## A table of band gap and volume per atom for crystals of space group R3m

This table collects calculated band gap and volume per atom for 12 crystals of space group R3m, obtained with PBEsol in SIESTA 5.4.2.

| crystal | band gap (eV) | volume per atom (Å³) |
|---|---|---|
| LiBSe2 | 0.00 | 18.281 |
| Ge5Te4Se | 0.33 | 29.849 |
| Si3Sn2 | 0.00 | 25.823 |
| Al4As3N | 0.00 | 19.839 |
| HfTa2NbC4 | 0.00 | 11.312 |
| Ni4AgAuSn2 | 0.00 | 14.642 |
| In2O3 | 0.40 | 13.679 |
| AgAu3Pb4 | 0.00 | 23.391 |
| KHO | 3.48 | 14.403 |
| Si3Ge4Sn2C | 0.00 | 22.200 |
| Hf3TiW8 | 0.00 | 17.743 |
| ZrSi6Ge2C5 | 0.00 | 13.757 |

No clear connection between the volume per atom and the band gap can be seen in this table. Among these crystals, the volume per atom is largest for Ge5Te4Se (29.849 Å³) and smallest for HfTa2NbC4 (11.312 Å³). A similar volume per atom does not mean a similar band gap here: Ni4AgAuSn2 and KHO have 14.642 Å³ and 14.403 Å³, but 0.00 eV and 3.48 eV.